### A table of band gaps for crystals of space group C2 that contain phosphorus

We run PBE calculations in GPAW 26.7.0 on 12 crystals of space group C2 that contain phosphorus and collect their band gaps in the table below. A note on structures. These were relaxed with PBEsol before the calculations here. The mean atomic mass is not a calculated result. It follows directly from the formula.

```json
[
  {"crystal": "Al3As2PO12", "band gap (eV)": 4.194, "mean atomic mass (u)": 25.21},
  {"crystal": "KInP2O7", "band gap (eV)": 4.055, "mean atomic mass (u)": 29.81},
  {"crystal": "KInP2S7", "band gap (eV)": 2.144, "mean atomic mass (u)": 40.03},
  {"crystal": "Al6SbAs2P3", "band gap (eV)": 0.983, "mean atomic mass (u)": 43.87},
  {"crystal": "Cu3PSe2S2", "band gap (eV)": 0.422, "mean atomic mass (u)": 55.46},
  {"crystal": "AlAgAs2P2", "band gap (eV)": 0.973, "mean atomic mass (u)": 57.77},
  {"crystal": "AlGa2As2P", "band gap (eV)": 1.344, "mean atomic mass (u)": 57.87},
  {"crystal": "Ga3In5P8", "band gap (eV)": 0.292, "mean atomic mass (u)": 64.44},
  {"crystal": "Nb4AsP3", "band gap (eV)": 0.000, "mean atomic mass (u)": 67.43},
  {"crystal": "AlIn4As3P2", "band gap (eV)": 0.496, "mean atomic mass (u)": 77.30},
  {"crystal": "Ga2In4As5P", "band gap (eV)": 0.000, "mean atomic mass (u)": 83.69},
  {"crystal": "In6BiSbAs2P2", "band gap (eV)": 0.000, "mean atomic mass (u)": 102.62}
]
```

A rough rule holds in this set. A higher mean atomic mass tends to come with a smaller band gap. Treat it as a tendency only. Not every pair follows the trend. For AlGa2As2P the mean atomic mass is 57.87 u and the band gap is 1.344 eV. For Cu3PSe2S2 they are 55.46 u and 0.422 eV. So AlGa2As2P has the higher mean atomic mass, but its band gap is larger. We see the same kind of exception for AlIn4As3P2 and Ga3In5P8. The mean atomic mass is higher for AlIn4As3P2 (77.30 u) than for Ga3In5P8 (64.44 u). The band gap does not follow. It is larger for AlIn4As3P2 (0.496 eV) than for Ga3In5P8 (0.292 eV).